**Crystals that contain barium: elastic constant C33, shear modulus, band gap and elastic constant C11**

The table lists elastic constant C33, shear modulus, band gap and elastic constant C11 for 15 crystals that contain barium, calculated with r2SCAN in the unnamed code.

```
crystal,structure,C33 (GPa),shear modulus (GPa),band gap (eV),C11 (GPa)
BaHgO2,R-3m,140.49,11,2.890,63
BaNbS3,P6_3/mmc,155.13,12,0.000,86
BaTaS3,P6_3/mmc,165.07,12,0.000,88
BaSrGe2O6,P4/mmm,299.87,129,0.430,301
BaCl2,P-62m,53.20,16,5.092,59
Ba3ZrTi2O9,P-3m1,325.01,111,2.547,324
BaWO4,I4_1/a,85.59,26,5.253,99
Ba2TiPbO6,P4mm,165.64,78,1.441,266
BaSnO2,P4mm,35.00,23,1.279,96
BaCaHf2O6,P4/mmm,357.14,97,4.242,354
Ba2LaSbO6,R-3,179.69,25,4.911,176
Ba2TiRuO6,P4/mmm,332.98,109,0.000,321
Ba3Hf2PbO9,P4/mmm,295.47,95,1.318,303
Ba3ZrSn2O9,P-3m1,292.00,100,3.519,294
BaSrPCl,P4/mmm,110.82,24,0.000,71
```

BaCl2 has the lowest elastic constant C11 in the table, at 59 GPa. The highest elastic constant C11, 354 GPa, is found for BaCaHf2O6. A higher elastic constant C11 mostly goes with a higher elastic constant C33 in this set. An exception is BaSnO2: its elastic constant C11 is higher than that of BaHgO2 (96 GPa against 63 GPa), but its elastic constant C33 is lower (35.00 GPa against 140.49 GPa). Among the 11 crystals that contain oxygen, the elastic constant C11 averages 236 GPa. The other crystals average 76 GPa.